## Films that contain aluminium: surface energy, minimum direct gap, mean nearest-neighbour distance and electron affinity

The table below lists the surface energy, minimum direct gap, mean nearest-neighbour distance and electron affinity of 9 films that contain aluminium, calculated with LDA in the unnamed code.

\begin{tabular}{lrrrrrr}
\hline
crystal & crystal structure & film & surface energy (J/m²) & minimum direct gap (eV) & mean nearest-neighbour distance (Å) & electron affinity (eV) \\
\hline
AlN(110) & zinc blende & 13.8 Å & 2.610 & 2.78 & 1.85 & 3.2 \\
Al4C3(11-20) & R-3m & 5.0 Å & 2.224 & 0.41 & 1.94 & 4.6 \\
Al2GaP3(11-20) & P3m1 & 3.8 Å & 0.867 & 2.14 & 2.27 & 4.0 \\
GaAlP2(11-20) & P3m1 & 7.6 Å & 0.939 & 1.75 & 2.30 & 4.1 \\
AlInP2(11-20) & R3m & 4.0 Å & 0.738 & 2.09 & 2.35 & 4.0 \\
AlAs(10-10) & wurtzite & 6.9 Å & 0.780 & 1.70 & 2.39 & 4.1 \\
Al2InBSb4(11-20) & R3m & 10.5 Å & 0.465 & 0.48 & 2.50 & 4.4 \\
AlGaBiAs(11-20) & R3m & 12.6 Å & 0.493 & 0.28 & 2.51 & 4.3 \\
AlAgTe2(110) & I-42d & 8.8 Å & 0.416 & 1.44 & 2.60 & 4.2 \\
\hline
\end{tabular}

Of all crystals listed, AlN(110) shows the largest minimum direct gap (2.78 eV). At the other end of the range stands AlGaBiAs(11-20), with 0.28 eV. The data suggest an inverse link between electron affinity and minimum direct gap, in the sense that a smaller minimum direct gap is mostly found together with a larger electron affinity.

The trend does not hold for all pairs. The electron affinity of Al4C3(11-20) is larger than that of AlGaBiAs(11-20) (4.6 eV against 4.3 eV), but its minimum direct gap is larger (0.41 eV against 0.28 eV). The 3 crystals that contain phosphorus have a mean minimum direct gap of 1.99 eV, compared with 1.18 eV for the remaining ones.